Data on point defects in crystals that contain nitrogen: distance to the site's neighbours, change in volume per atom and maximum gap near the Fermi level

For each of 10 point defects in crystals that contain nitrogen, the table gives the distance to the site's neighbours, change in volume per atom and maximum gap near the Fermi level as calculated with r2SCAN in VASP.

| crystal | crystal structure | defect | mean distance to neighbours (Å) | change in volume (%) | max. gap near the Fermi level (eV) |
|---|---|---|---|---|---|
| YN | rock salt | Ti-doped, cell of 32 atoms | 2.308 | -2.228 | 0.699 |
| ScAl2InN4 | I-4 | Ge-doped, cell of 32 atoms | 1.990 | -1.147 | 2.833 |
| YSc2InN4 | P2/m | 25% O | 2.362 | -0.655 | 1.439 |
| AlIn3N4 | Pm | Ga-doped, cell of 32 atoms | 2.004 | 0.571 | 0.656 |
| Sc4InN5 | R-3m | C-doped, cell of 30 atoms | 2.283 | 0.803 | 0.710 |
| Zr3N2O3 | Cmc2_1 | 25% C | 2.221 | 1.334 | 1.677 |
| Si3Ge3N8 | C2 | Al-doped, cell of 28 atoms | 1.853 | 1.577 | 3.276 |
| AlN | wurtzite | Ge-doped, cell of 36 atoms | 2.037 | 1.661 | 3.360 |
| Al2InN3 | P3m1 | 6.25% Pb | 2.203 | 2.760 | 0.720 |
| NaCNO | R3m | Cd-doped, cell of 32 atoms | 2.606 | 3.102 | 3.347 |

At 2.606 Å, the distance to the site's neighbours of Cd-doped NaCNO is the largest in the table. The distance to the site's neighbours of Al-doped Si3Ge3N8, at 1.853 Å, is the smallest. There is no evident connection here between maximum gap near the Fermi level and distance to the site's neighbours. With maximum gaps near the Fermi level of 3.360 eV and 3.347 eV, Ge-doped AlN and Cd-doped NaCNO are hardly distinguishable by maximum gap near the Fermi level, yet the distance to the site's neighbours is 2.037 Å for the one and 2.606 Å for the other.